For 10 crystals that contain yttrium, the minimum direct gaps were computed with GPAW 26.7.0 using HSE06@PBE. The values are collected in the table below. For the structures themselves, a prior relaxation with PBEsol was used. The mean atomic mass is not a calculated result. It follows directly from the chemical formula.

\begin{tabular}{lrr}
\hline
crystal & minimum direct gap (eV) & mean atomic mass (u) \\
\hline
Y2GaInO6 (R3) & 4.63 & 45.83 \\
LuYBi2O6 (P3m1) & 3.35 & 77.78 \\
YGaInN3 (Cm) & 2.86 & 52.58 \\
YAl4InN6 (P3m1) & 2.69 & 32.97 \\
Li2YBiS4 (C2/m) & 3.16 & 55.00 \\
YAlN2 (C2/m) & 3.09 & 35.98 \\
Y3Al2InN6 (P3m1) & 2.40 & 43.30 \\
RbYS2 (R-3m) & 4.06 & 59.62 \\
YZnAgP2 (P3m1) & 1.48 & 64.82 \\
Y2Ge2O7 (C2/m) & 5.91 & 39.55 \\
\hline
\end{tabular}

The minimum direct gap gives little indication of the mean atomic mass here.